## Results for crystals of space group Ima2: mean nearest-neighbour distance and density

This table holds mean nearest-neighbour distance and density for 9 crystals of space group Ima2. The values come from PET-MAD-S 1.6 calculations run in UPET. The mean atomic mass is fixed by the chemical formula rather than computed.

| crystal | mean nearest-neighbour distance (Å) | density (g/cm³) | mean atomic mass (u) |
|---|---|---|---|
| CdCuGe | 2.627 | 8.19 | 82.86 |
| GaInP2 | 2.413 | 4.47 | 61.62 |
| Al2AsP | 2.398 | 3.06 | 39.96 |
| Ba2In2O5 | 2.216 | 6.33 | 64.92 |
| ZnSnN2 | 1.965 | 5.21 | 53.03 |
| ZnGeN2 | 1.852 | 5.15 | 41.51 |
| ZnSiN2 | 1.771 | 4.30 | 30.37 |
| GaBSO2 | 1.666 | 3.60 | 28.92 |
| SiO2 | 1.608 | 1.87 | 20.03 |

The mean nearest-neighbour distance ranges from 1.608 Å for SiO2 up to 2.627 Å for CdCuGe. There is a tendency for the mean atomic mass to be higher in crystals whose mean nearest-neighbour distance is larger. The tendency does not hold for Al2AsP and ZnSnN2. The mean nearest-neighbour distance of Al2AsP is larger, at 2.398 Å against 1.965 Å, but its mean atomic mass is lower: 39.96 u against 53.03 u. Replacing one element by its heavier group neighbours, as in ZnSiN2 1.771 Å, ZnGeN2 1.852 Å, ZnSnN2 1.965 Å, increases the mean nearest-neighbour distance each time.